### Crystals that contain zinc and their calculated volume per atom and band gap

All values of volume per atom and band gap in the table refer to 15 crystals that contain zinc and were computed with VASP at the PBE level.

\begin{tabular}{lrrr}
\hline
crystal & structure & volume per atom (Å³) & band gap (eV) \\
\hline
ZnCu2O3 & Pmmn & 10.9 & 0.00 \\
MgZnGe4O10 & Amm2 & 11.1 & 1.62 \\
ZnCu7 & P2/m & 12.3 & 0.00 \\
MgZn3O4 & P-43m & 12.3 & 1.27 \\
Zn2CdSnO4 & P3m1 & 15.1 & 0.00 \\
ZnAgRe2 & P4/mmm & 15.3 & 0.00 \\
ZnSn3O4 & Pm-3m & 15.4 & 0.00 \\
CaZnCd2O4 & P1 & 16.0 & 0.74 \\
ZnS3 & P-4m2 & 18.4 & 0.00 \\
LiY3Zn2Pd2 & R-3m & 23.1 & 0.00 \\
ZnHgS2 & P-4m2 & 23.4 & 0.47 \\
ZnCd3Se2S2 & Pmm2 & 26.3 & 0.77 \\
La2ZnAgSb4 & P-4m2 & 26.7 & 0.00 \\
ZnSiSb2 & P3m1 & 28.6 & 0.00 \\
Ba4Zn2Bi3Sb & Cm & 38.3 & 0.15 \\
\hline
\end{tabular}

In this set of crystals, knowing the band gap gives little indication of the volume per atom. It is usual for PBE to give slightly larger volumes than measured, and therefore slightly lower densities.